Table of density and estimated Vickers hardness for crystals that contain boron

Here we collect 10 crystals that contain boron and list their density and estimated Vickers hardness. All values were calculated with PBEsol, using VASP 6.6.1.

| crystal | structure | density (g/cm³) | estimated Vickers hardness (GPa) |
|---|---|---|---|
| Al2BAs2P | I-4m2 | 3.602 | 8 |
| B3SbAsP | Imm2 | 5.060 | 18 |
| BAsC2 | Pmm2 | 4.967 | 31 |
| B3AsP2 | Cmc2_1 | 3.838 | 23 |
| AlB2PN2 | P3m1 | 3.131 | 20 |
| AlB3Sb4 | Amm2 | 5.479 | 8 |
| Al3BSb2As2 | Amm2 | 4.332 | 6 |
| Al5BN6 | P31m | 3.311 | 20 |
| AlGa2B3N6 | P31m | 4.644 | 21 |
| B2SbP | P-4m2 | 4.996 | 17 |

Sorting the table by density does not put the estimated Vickers hardness in any recognisable order. Not every crystal in this list is necessarily one that can be made. Calculations like these do not decide that, and some of the crystals exist only on paper.